Crystals of four elements: maximum zone-centre phonon frequency without LO shift, elastic constant C11 and density

Listed are 10 crystals of four elements and their maximum zone-centre phonon frequency without LO shift, elastic constant C11 and density. The calculations used PBE+D3(BJ) and were carried out in VASP 6.6.1.

```
crystal           max. phonon at Γ, no LO shift (cm⁻¹)  C11 (GPa)  density (g/cm³)
Al4TeSeS2 (P3m1)                                 467.6      95.59             3.24
SbAsI3Cl3 (P3)                                   272.3      18.07             4.11
Mg2SiSe6S (R3)                                   469.3      89.15             4.18
MgZnAsI (P3m1)                                   351.4      76.06             4.25
GaSbI3Cl3 (P3)                                   263.0      29.99             4.27
GaInSeS (P-6m2)                                  318.2      79.51             4.85
NbSbN2Cl2 (R3m)                                  592.9     102.60             5.00
InBPN (R3m)                                      949.9     244.59             5.14
ZrHfSe3S (P3m1)                                  313.6     120.86             6.31
W2Mo2SeS7 (P3m1)                                 465.3     236.63             6.77
```

As a rule here, the elastic constant C11 is higher in crystals whose maximum zone-centre phonon frequency without LO shift is higher. Mg2SiSe6S and ZrHfSe3S go against this. Although Mg2SiSe6S has the higher maximum zone-centre phonon frequency without LO shift of the two (469.3 cm⁻¹ and 313.6 cm⁻¹), its elastic constant C11 of 89.15 GPa is lower than the 120.86 GPa of ZrHfSe3S. The maximum zone-centre phonon frequency without LO shift ranges from 263.0 cm⁻¹ for GaSbI3Cl3 to 949.9 cm⁻¹ for InBPN. Such calculations leave open whether every one of these crystals can be made. Some of them exist only on paper.